Work function, mean nearest-neighbour distance and density of states near the Fermi level of films with (0001) faces

The work function, mean nearest-neighbour distance and density of states near the Fermi level shown here for 11 films with (0001) faces were not measured but calculated, with PBEsol as implemented in VASP.

```json
[
  {"crystal": "Ru(0001)", "crystal structure": "hcp", "film": "12.7 Å", "work function (eV)": 5.1, "mean nearest-neighbour distance (Å)": 2.586, "DOS within 0.2 eV of the Fermi level (states/eV per atom)": 0.969},
  {"crystal": "Cu(0001)", "crystal structure": "hcp", "film": "4.1 Å", "work function (eV)": 4.8, "mean nearest-neighbour distance (Å)": 2.505, "DOS within 0.2 eV of the Fermi level (states/eV per atom)": 0.351},
  {"crystal": "TaNb2Ru9(0001)", "crystal structure": "P-3m1", "film": "6.7 Å", "work function (eV)": 4.8, "mean nearest-neighbour distance (Å)": 2.650, "DOS within 0.2 eV of the Fermi level (states/eV per atom)": 1.284},
  {"crystal": "Ag(0001)", "crystal structure": "P6_3/mmc", "film": "7.0 Å", "work function (eV)": 4.7, "mean nearest-neighbour distance (Å)": 2.848, "DOS within 0.2 eV of the Fermi level (states/eV per atom)": 0.303},
  {"crystal": "ZrCu2P2(0001)", "crystal structure": "P-3m1", "film": "12.2 Å", "work function (eV)": 4.6, "mean nearest-neighbour distance (Å)": 2.320, "DOS within 0.2 eV of the Fermi level (states/eV per atom)": 0.185},
  {"crystal": "Cu6SnSb(0001)", "crystal structure": "–", "film": "8 Å, Sb at the surface", "work function (eV)": 4.5, "mean nearest-neighbour distance (Å)": 2.589, "DOS within 0.2 eV of the Fermi level (states/eV per atom)": 0.377},
  {"crystal": "Mg3Ag(0001)", "crystal structure": "P6_3/mmc", "film": "4.9 Å", "work function (eV)": 3.8, "mean nearest-neighbour distance (Å)": 2.885, "DOS within 0.2 eV of the Fermi level (states/eV per atom)": 0.565},
  {"crystal": "Zr(0001)", "crystal structure": "P6/mmm", "film": "11.4 Å", "work function (eV)": 3.4, "mean nearest-neighbour distance (Å)": 2.952, "DOS within 0.2 eV of the Fermi level (states/eV per atom)": 1.220},
  {"crystal": "Pr(0001)", "crystal structure": "–", "film": "8 Å, Pr at the surface", "work function (eV)": 3.4, "mean nearest-neighbour distance (Å)": 3.114, "DOS within 0.2 eV of the Fermi level (states/eV per atom)": 6.135},
  {"crystal": "Y(0001)", "crystal structure": "hcp", "film": "16.7 Å", "work function (eV)": 3.3, "mean nearest-neighbour distance (Å)": 3.444, "DOS within 0.2 eV of the Fermi level (states/eV per atom)": 2.229},
  {"crystal": "Zr2Ta3(0001)", "crystal structure": "R-3m", "film": "14.6 Å", "work function (eV)": 3.1, "mean nearest-neighbour distance (Å)": 2.762, "DOS within 0.2 eV of the Fermi level (states/eV per atom)": 1.520}
]
```

A tendency was apparent for the mean nearest-neighbour distance to be larger in crystals whose density of states near the Fermi level was higher. This did not hold for Ru(0001) and Ag(0001). The density of states near the Fermi level of Ru(0001), 0.969 states/eV per atom, exceeded that of Ag(0001), 0.303 states/eV per atom, but the mean nearest-neighbour distance of Ru(0001) was smaller, at 2.586 Å against 2.848 Å. Of the crystals in the table, Y(0001) had the largest mean nearest-neighbour distance, at 3.444 Å, and ZrCu2P2(0001) the smallest, at 2.320 Å.